Longitudinal speed of sound and lattice parameter a of crystals of space group I-42d

Here we compare 6 crystals of space group I-42d by their longitudinal speed of sound and lattice parameter a. All values come from calculations with Stillinger-Weber in LAMMPS.

| crystal | longitudinal speed of sound (km/s) | a (Å) |
|---|---|---|
| CdZnS2 | 5.089 | 5.592 |
| Zn2TeSe | 4.632 | 5.909 |
| Cd2SeS | 4.448 | 5.946 |
| ZnCdSe2 | 4.249 | 5.848 |
| Cd2TeS | 3.942 | 6.182 |
| ZnCdTe2 | 3.598 | 6.283 |

The lattice parameter a ranges from 5.592 Å for CdZnS2 to 6.283 Å for ZnCdTe2. Crystals with a higher longitudinal speed of sound mostly have a smaller lattice parameter a. Compare Zn2TeSe with ZnCdSe2: the longitudinal speed of sound is 4.632 km/s for Zn2TeSe and 4.249 km/s for ZnCdSe2, while the lattice parameter a is 5.909 Å and 5.848 Å. So the crystal with the higher longitudinal speed of sound here has the larger lattice parameter a. Crystals that contain tellurium, 3 in this table, reach a mean lattice parameter a of 6.125 Å, while the others average 5.795 Å.